Crystals of space group P-43m that contain carbon and their calculated lattice parameter a and formation energy

The table gives the lattice parameter a and formation energy calculated for 9 crystals of space group P-43m that contain carbon. The calculations were performed with the unnamed code at the LDA level. Unlike the other columns, the mean atomic mass is determined by the composition alone and was not calculated.

| crystal | a (Å) | formation energy (eV/atom) | mean atomic mass (u) |
|---|---|---|---|
| Ti3TaC4 | 4.68 | -0.14 | 46.57 |
| Ti3SnC4 | 4.73 | 0.16 | 38.79 |
| Ti3SiC4 | 4.57 | -0.03 | 27.47 |
| Ti3NbC4 | 4.68 | -0.11 | 35.57 |
| Ta4Ge3C | 5.45 | 0.73 | 119.21 |
| Si4GeC3 | 4.62 | 0.19 | 27.63 |
| Nb4GeC3 | 5.01 | 0.21 | 60.04 |
| Ti4Ge3C | 5.39 | 0.25 | 52.67 |
| SiSn3C4 | 4.82 | 0.58 | 54.03 |

The largest lattice parameter a in the table is found for Ta4Ge3C (5.45 Å), and the smallest for Ti3SiC4 (4.57 Å). On the whole, crystals with a larger lattice parameter a are found to have a higher mean atomic mass.

A deviation is observed for Ti3SnC4 compared with Ti3TaC4. Its lattice parameter a is larger (4.73 Å against 4.68 Å), but its mean atomic mass (38.79 u) is lower than that of Ti3TaC4 (46.57 u). When the crystals are grouped, the 4 that contain germanium show a mean lattice parameter a of 5.12 Å, while the remainder show 4.70 Å.